Below are the surface energy, electron affinity, band gap and ionisation energy for 7 films with (101) faces. All values were calculated with PBE using VASP.

```
crystal          crystal structure    film  surface energy (J/m²)  electron affinity (eV)  band gap (eV)  ionisation energy (eV)
InTe(101)                   I4/mcm   8.3 Å                  0.296                   3.931           0.54                    4.47
Bi2SO2(101)                 I4/mmm  11.1 Å                  0.276                   3.070           1.71                    4.78
PtS(101)                  P4_2/mmc  12.2 Å                  0.746                   4.963           0.46                    5.42
Cs2SnI4Br2(101)             I4/mmm  20.5 Å                  0.040                   5.109           0.57                    5.68
In2CdSe4(101)                I-42m   5.3 Å                  0.378                   4.513           1.32                    5.83
CaCdF4(101)                 P4/mmm  12.7 Å                  0.338                   3.867           4.13                    7.99
MgF2(101)                   rutile  10.3 Å                  0.715                   2.401           5.95                    8.35
```

In most cases, a crystal with a larger band gap has a smaller electron affinity. Compare Cs2SnI4Br2(101) with InTe(101). The band gap of Cs2SnI4Br2(101) is larger (0.57 eV against 0.54 eV), while its electron affinity is larger (5.109 eV against 3.931 eV). Of all the crystals listed, MgF2(101) has the largest band gap (5.95 eV) and PtS(101) the smallest (0.46 eV).